We calculated minimum direct gap, density and volume per atom for 9 crystals of three elements. The method was PBEsol, and the program was Quantum ESPRESSO 7.5. The mean atomic mass column is derived from the formula alone.

```
crystal,structure,minimum direct gap (eV),density (g/cm³),volume per atom (Å³),mean atomic mass (u)
MgZrN2,R-3m,2.021,5.266,11.315,35.89
KGaO2,R-3m,3.408,4.852,12.049,35.20
TlBiTe2,R-3m,0.222,8.222,33.757,167.14
CaAl2C2,P-3m1,1.844,3.058,12.822,23.61
K3AuO,Pm-3m,0.529,3.950,27.765,66.05
AlInAs2,I-42d,0.711,4.782,25.321,72.91
ScRhTe,half-Heusler,0.527,7.528,20.254,91.82
TlBiS2,R-3m,0.161,7.580,26.151,119.37
CaZnO2,Pmmn,2.910,4.959,11.508,34.36
```

Sorting by the density roughly sorts the crystals by the mean atomic mass as well, in the same direction. One exception involves CaZnO2 and K3AuO. Of the two, CaZnO2 has the higher density, 4.959 g/cm³ to 3.950 g/cm³. Its mean atomic mass, at 34.36 u, is lower than the 66.05 u of K3AuO. The lower density of K3AuO compared with CaZnO2 comes from volume. The volume per atom is 27.765 Å³ for K3AuO and 11.508 Å³ for CaZnO2. This more than makes up for the heavier atoms of K3AuO. Of all entries, TlBiTe2 has the highest density (8.222 g/cm³). CaAl2C2 has the lowest (3.058 g/cm³).